**Films with (111) faces compared by mean nearest-neighbour distance, surface energy and work function**

Each row is one of 9 films with (111) faces. The columns give mean nearest-neighbour distance, surface energy and work function. Every value was calculated with PBEsol, using SIESTA 5.4.2.

| crystal | crystal structure | film | mean nearest-neighbour distance (Å) | surface energy (J/m²) | work function (eV) |
|---|---|---|---|---|---|
| PdSe2(111) | Pa-3 | 7.2 Å | 2.519 | 0.80 | 5.46 |
| Au(111) | bcc | 8.4 Å | 2.738 | 1.65 | 4.70 |
| Sn(111) | fcc | 11.2 Å | 3.316 | 0.44 | 4.12 |
| Nb(111) | bcc | 9.4 Å | 2.685 | 2.79 | 3.42 |
| CuAu3(111) | Cu3Au type | 6.9 Å | 2.765 | 1.41 | 5.20 |
| In2Pt(111) | antifluorite | 3.7 Å | 2.745 | 0.92 | 3.83 |
| In2Au(111) | antifluorite | 15.1 Å | 2.848 | 0.76 | 3.94 |
| Ni(111) | fcc | 6.0 Å | 2.420 | 2.75 | 4.92 |
| LiCd(111) | Fd-3m | 7.6 Å | 2.793 | 1.40 | 3.61 |

Sn(111) has the largest mean nearest-neighbour distance in the table: 3.316 Å. Ni(111) has the smallest: 2.420 Å. The trend is negative. A higher surface energy usually comes with a smaller mean nearest-neighbour distance. CuAu3(111) goes against this trend. Its surface energy is higher than that of PdSe2(111), 1.41 J/m² against 0.80 J/m². Yet its mean nearest-neighbour distance is larger, 2.765 Å against 2.519 Å.